**Elastic constant C12, elastic constant C44 and transverse speed of sound of crystals of three elements**

This table brings together 11 crystals of three elements and their elastic constant C12, elastic constant C44 and transverse speed of sound. The numbers come from MACE-MPA-0 calculations run in MACE.

| crystal | structure | C12 (GPa) | C44 (GPa) | transverse speed of sound (km/s) |
|---|---|---|---|---|
| Mg2SiO4 | spinel | 98.94 | 121.15 | 5.7 |
| Lu2Zr2O7 | Fd-3m | 91.57 | 73.64 | 3.4 |
| TiMoC | P3m1 | 189.30 | 39.99 | 3.4 |
| RbMnF3 | cubic perovskite | 34.66 | 31.30 | 2.8 |
| Fe3Co2Pt | P4/mmm | 102.89 | 126.38 | 2.4 |
| NbNiSi | P4_2/mmc | 160.64 | 33.18 | 2.4 |
| MgRh4O8 | R3m | 108.28 | 25.02 | 2.2 |
| Na2PtH4 | I4/mmm | 15.40 | 14.43 | 2.1 |
| Lu2BiSb | R-3m | 32.50 | 45.76 | 1.8 |
| NbAg3S4 | P-43m | 9.67 | 7.48 | 1.7 |
| CsNa2Bi | Heusler | 12.88 | 9.28 | 1.5 |

If you sort the crystals by elastic constant C44, the transverse speed of sound generally climbs along with it, if not at every single step. Not all crystals follow this pattern. The elastic constant C44 is higher for Fe3Co2Pt (126.38 GPa) than for TiMoC (39.99 GPa), whereas the transverse speed of sound of Fe3Co2Pt (2.4 km/s) is lower than that of TiMoC (3.4 km/s).

If we split the table, the 3 crystals that contain oxygen come to a mean transverse speed of sound of 3.8 km/s, against 2.3 km/s for all others. Of all the crystals in the table, Mg2SiO4 has the highest transverse speed of sound at 5.7 km/s, while CsNa2Bi has the lowest transverse speed of sound at 1.5 km/s.